### Computed volume per atom and maximum zone-centre phonon frequency without LO shift of crystals that contain sulfur

The table below lists the volume per atom and maximum zone-centre phonon frequency without LO shift of 8 crystals that contain sulfur, all calculated with PBEsol in VASP.

| crystal | structure | volume per atom (Å³) | max. phonon at Γ, no LO shift (cm⁻¹) |
|---|---|---|---|
| Na2Li2SO | R-3m | 15.978 | 430.6 |
| CoAsS | P2_13 | 13.850 | 392.1 |
| In2CuAsS2 | I-4m2 | 23.142 | 302.1 |
| La2MgS4 | spinel | 27.361 | 297.4 |
| ZnHg2Te2S | Imm2 | 29.014 | 231.0 |
| GaTlCu2S4 | I-42m | 19.944 | 351.3 |
| ZnBeS2 | P6_3mc | 16.692 | 619.4 |
| Pb4Se3S | P4/mmm | 27.765 | 172.6 |

Looking at the volume per atom, the values span from 13.850 Å³ for CoAsS to 29.014 Å³ for ZnHg2Te2S. The volume per atom and the maximum zone-centre phonon frequency without LO shift broadly move in opposite directions here, with a larger volume per atom typically paired with a lower maximum zone-centre phonon frequency without LO shift. The tendency does not hold for ZnBeS2 and CoAsS. Although the volume per atom of ZnBeS2 is larger (16.692 Å³ against 13.850 Å³), its maximum zone-centre phonon frequency without LO shift is higher than that of CoAsS (619.4 cm⁻¹ against 392.1 cm⁻¹).